The table below lists formation energy, band gap and minimum optical phonon frequency for 9 crystals that contain oxygen, all calculated with PBE in GPAW 26.7.0.

```
crystal    structure  formation energy (eV/atom)  band gap (eV)  min. optical phonon at Γ (cm⁻¹)
ScAlO3           R-3                       -3.19          4.436                              223
MgHfO3          P4mm                       -2.80          2.062                               88
La2TiPbO6        R-3                       -2.77          2.166                               62
SrTi2PbO6      Fm-3m                       -2.69          1.919                             -153
Mg2HfTiO6     P4/mmm                       -2.49          0.630                             -267
ZrGeO4         I-4m2                       -2.43          2.827                              152
BaMoGeO6        P312                       -2.13          1.648                              -55
CaPbO2         P-6m2                       -1.80          1.452                               82
Ba2TeO          P3m1                       -1.78          1.345                               24
```

In most cases the crystal with the larger band gap also has the higher minimum optical phonon frequency. Not every pair follows it. For SrTi2PbO6 the band gap is 1.919 eV and for CaPbO2 it is 1.452 eV, but the minimum optical phonon frequency of SrTi2PbO6 (-153 cm⁻¹) is lower than that of CaPbO2 (82 cm⁻¹). Of all crystals in the table, ScAlO3 has the highest minimum optical phonon frequency (223 cm⁻¹) and Mg2HfTiO6 the lowest minimum optical phonon frequency (-267 cm⁻¹).

If a frequency in this table is negative, read it as imaginary. An imaginary frequency means the structure, in this form, is not stable.